The following table gathers calculated minimum direct gap and formation energy for 12 crystals of space group Pm. The calculations were performed in Quantum ESPRESSO at the rev-vdW-DF2 level.

\begin{tabular}{lrr}
\hline
crystal & minimum direct gap (eV) & formation energy (eV/atom) \\
\hline
Ge3PbTe4 & 0.57 & -0.149 \\
W2Mo2Te7S & 0.75 & -0.209 \\
Mo4Te7Se & 0.77 & -0.269 \\
W2Mo2Te6SeS & 0.82 & -0.271 \\
MgGeTe3 & 0.32 & -0.285 \\
Ge2Sn2TeSe2S & 0.37 & -0.308 \\
Ge5Sn3Se4S4 & 0.94 & -0.393 \\
PtSnSe2S2 & 0.69 & -0.434 \\
Ge3PbS4 & 1.20 & -0.445 \\
Pb8Te2Se5S & 0.27 & -0.515 \\
GaIn3Se2S2 & 0.42 & -0.552 \\
SnPbI2Br2 & 1.74 & -0.963 \\
\hline
\end{tabular}

The minimum direct gap is largest for SnPbI2Br2, with 1.74 eV, and smallest for Pb8Te2Se5S, with 0.27 eV. No evident connection between the minimum direct gap and the formation energy emerges from these values. A mean minimum direct gap of 0.55 eV is found for the 7 crystals that contain tellurium, and one of 1.00 eV for the remaining crystals.